For 15 crystals of space group C2/m that contain silver, density of states near the Fermi level, density and mean nearest-neighbour distance were calculated with PBEsol, using VASP. The mean atomic mass is not a calculated result. It follows from the formula.

| crystal | mean atomic mass (u) | DOS within 0.2 eV of the Fermi level (states/eV per atom) | density (g/cm³) | mean nearest-neighbour distance (Å) |
|---|---|---|---|---|
| Ta5Ag3 | 153.55 | 0.8 | 14.719 | 2.69 |
| Ag2Pt3 | 160.20 | 0.8 | 17.113 | 2.75 |
| FeAgPd2O4 | 55.07 | 0.6 | 7.402 | 1.94 |
| Ni3Ag2Sn2 | 89.89 | 0.6 | 8.963 | 2.55 |
| Ag3SbTe4 | 119.47 | 0.4 | 7.781 | 2.84 |
| LiCuAgTe2 | 86.71 | 0.4 | 5.668 | 2.70 |
| Al3Ag | 47.20 | 0.3 | 4.822 | 2.75 |
| LiCuAgSe2 | 67.26 | 0.3 | 5.325 | 2.54 |
| Ag2Pd3Sn | 108.95 | 0.3 | 11.301 | 2.74 |
| Al4Ag3 | 61.65 | 0.3 | 6.317 | 2.73 |
| CuAg | 85.71 | 0.3 | 10.133 | 2.57 |
| AlCuAg | 66.13 | 0.3 | 7.592 | 2.58 |
| LiMgAgTe2 | 78.86 | 0.3 | 4.721 | 2.87 |
| LiCuAgS2 | 48.50 | 0.3 | 4.384 | 2.42 |
| Ag2Au3Sn | 154.23 | 0.2 | 14.299 | 2.83 |

Of all crystals here, Ag2Pt3 has the highest density and LiCuAgS2 the lowest. A higher mean atomic mass is mostly found in crystals whose density is higher. An exception: FeAgPd2O4 has a higher density than LiMgAgTe2 (7.402 g/cm³ against 4.721 g/cm³), while its mean atomic mass is lower (55.07 u against 78.86 u). Although the atoms of LiMgAgTe2 are heavier than those of FeAgPd2O4, LiMgAgTe2 is less dense. The reason is volume per atom: 27.7 Å³ for LiMgAgTe2, 12.4 Å³ for FeAgPd2O4. The tendency also fails for AlCuAg and LiCuAgTe2. With 7.592 g/cm³ against 5.668 g/cm³, AlCuAg has the higher density, while its mean atomic mass is lower: 66.13 u against 86.71 u. LiCuAgTe2 has the heavier atoms, yet it is the less dense of the two. Its atoms take up more room, 25.4 Å³ per atom against 14.5 Å³ for AlCuAg, and this accounts for the difference.